This table contains 6 crystals that contain silver together with their Fermi velocity, mean nearest-neighbour distance and formation energy. None of the values were taken from elsewhere, since I calculated all of them with optB88-vdW in VASP.

```
crystal            mean Fermi velocity (×10⁵ m/s)  mean nearest-neighbour distance (Å)  formation energy (eV/atom)
CuAgIrRu (P3m1)                             4.466                               2.6641                        0.17
AgB (P6_3/mmc)                              5.962                               2.0534                        0.42
Al2CuAg (P3m1)                              8.885                               2.6561                       -0.02
AlCuAg (P3m1)                               9.448                               2.6289                       -0.02
LiAg2 (P-3m1)                              11.021                               2.7530                       -0.14
LiAlAg2 (Heusler)                          12.030                               2.7392                       -0.27
```

Of all the crystals in the table, AgB has the highest formation energy (0.42 eV/atom) and LiAlAg2 the lowest (-0.27 eV/atom). When I compared the formation energy with the Fermi velocity, a higher formation energy was most of the time linked to a lower Fermi velocity.

I noticed at least one case that does not fit. With 0.42 eV/atom, the formation energy of AgB is higher than the 0.17 eV/atom of CuAgIrRu, but the Fermi velocity of AgB is higher, at 5.962 ×10⁵ m/s against 4.466 ×10⁵ m/s. For the 3 crystals that contain aluminium, I got a mean formation energy of -0.10 eV/atom, compared with 0.15 eV/atom for all other crystals in the table.